Crystals of space group Pm: Poisson's ratio, Debye temperature and density

Here we have 9 crystals of space group Pm, and for each one the table lists the Poisson's ratio, Debye temperature and density, which we calculated with PET-MAD-S 1.6 in UPET 0.3.1.

```
crystal        Poisson's ratio  elastic Debye temperature (K)  density (g/cm³)
ZrTa3Si4                  0.26                         438.02              9.9
GaAl3As4                  0.26                         363.32              4.1
Si5Sn7                    0.27                         269.00              4.8
Al2GaInSbAsP2             0.27                         322.33              4.2
Si2Ge4SnPb                0.27                         265.95              5.4
Pd3PtSi3Ge                0.31                         358.65              9.2
Mg3Zn5Te8                 0.31                         207.69              4.9
Zn3Cd3Te4Se2              0.32                         195.90              5.6
InCuSeS                   0.34                         245.82              5.3
```

For density, the two ends are ZrTa3Si4 at 9.9 g/cm³ and GaAl3As4 at 4.1 g/cm³. So here the Poisson's ratio doesn't follow the density in any obvious way. Take the 4 crystals that contain silicon. Their mean density is 7.3 g/cm³. For the remaining crystals it's 4.8 g/cm³.